Worked example with crystals that contain oxygen and their minimum direct gap, density and volume per atom

For this exercise we took 10 crystals that contain oxygen and calculated their minimum direct gap, density and volume per atom with optB88-vdW, using SIESTA. The results are in the table. Unlike the other columns, the mean atomic mass needed no calculation. We worked it out from the formula.

```
crystal,structure,mean atomic mass (u),minimum direct gap (eV),density (g/cm³),volume per atom (Å³)
BaSrP4O12,P2/m,30.05,5.12,4.3,11.709
Mg2SiO4,spinel,20.10,4.78,3.5,9.656
HfO2,Pca2_1,70.16,4.48,10.3,11.280
SrZrAl2O6,R32,32.88,3.43,5.2,10.508
CaO2,I4/mmm,24.03,2.72,3.2,12.350
LuTaO4,Cmmm,69.99,2.54,8.9,13.047
NbInO4,P-4m2,45.29,2.15,6.5,11.649
SbO2,C2/c,51.25,1.87,6.4,13.279
ZnPb3O4,I4mm,93.87,1.87,7.9,19.639
ZnO,zinc blende,40.69,0.91,5.5,12.178
```

The mean atomic mass and the density tended to move together. Crystals whose mean atomic mass was higher mostly had a density that was higher. Not all crystals followed this. Compared with Mg2SiO4, CaO2 had a higher mean atomic mass, 24.03 u against 20.10 u, and still a lower density, 3.2 g/cm³ against 3.5 g/cm³. Each atom in CaO2 took up 12.350 Å³, while each atom in Mg2SiO4 took up 9.656 Å³. This difference in volume was why CaO2 was the less dense crystal, even with its heavier atoms, because density is the mean atomic mass over the volume per atom. The density was highest for HfO2 at 10.3 g/cm³ and lowest for CaO2 at 3.2 g/cm³.